Memo on transverse speed of sound, Poisson's ratio and volume per atom of crystals that contain phosphorus

The table below lists the transverse speed of sound, Poisson's ratio and volume per atom of 11 crystals that contain phosphorus, which I calculated with PET-MAD-S 1.6 in UPET 0.3.1. The mean atomic mass in the table is not a calculated result. It follows directly from the chemical formula.

```
crystal	structure	transverse speed of sound (km/s)	Poisson's ratio	volume per atom (Å³)	mean atomic mass (u)
GaIn3Sb2P2	Fmm2	2.28	0.28	28.52	90
AlGa3SbP3	Amm2	3.11	0.25	22.40	56
Al5Ga2As5P2	R3m	3.32	0.25	22.18	51
Al3AsP2	C222	3.98	0.25	21.29	36
Al2AsP	P-3m1	3.03	0.34	17.10	40
In3AsP2	I4/mmm	2.58	0.26	21.47	80
In3TlAs3P	Amm2	2.03	0.31	28.27	101
Ga4InSb3P2	Imm2	2.52	0.25	26.24	82
Ga3InSb2P2	Fmm2	2.56	0.26	25.67	79
Rb2Na2PBr	P4mm	1.83	0.27	32.83	55
WP	I4_1md	3.02	0.31	14.45	107
```

In general, a higher transverse speed of sound goes with a smaller volume per atom in this set, with some exceptions. One exception is Al5Ga2As5P2: its transverse speed of sound is higher than that of WP (3.32 km/s against 3.02 km/s), yet its volume per atom is larger (22.18 Å³ against 14.45 Å³).